The table lists the density and volume per atom of 7 crystals of space group Cm, calculated with PBEsol in VASP. Unlike the other columns, the mean atomic mass is obtained directly from the formula and not from the calculations. Calculations of this kind do not establish whether all of these crystals can be synthesized, and some of them exist only hypothetically.

| crystal | density (g/cm³) | volume per atom (Å³) | mean atomic mass (u) |
|---|---|---|---|
| SnPb4TeS4 | 7.5 | 26.8 | 120.33 |
| AlGa3GeSb2Te | 5.1 | 27.6 | 84.99 |
| Cd3SeS2 | 5.1 | 25.9 | 80.05 |
| In4AsN3 | 6.6 | 18.2 | 72.03 |
| Zn3CdO4 | 6.0 | 12.9 | 46.57 |
| Zn2Al5Cu3 | 5.2 | 14.5 | 45.63 |
| Al2B2PN3 | 2.9 | 10.7 | 18.57 |

- The largest and smallest values of the volume per atom are those of AlGa3GeSb2Te (27.6 Å³) and Al2B2PN3 (10.7 Å³).
- The table shows a tendency for the mean atomic mass to rise with the volume per atom.
- Although AlGa3GeSb2Te has a larger volume per atom than SnPb4TeS4 (27.6 Å³ and 26.8 Å³), its mean atomic mass of 84.99 u is lower than the 120.33 u of SnPb4TeS4.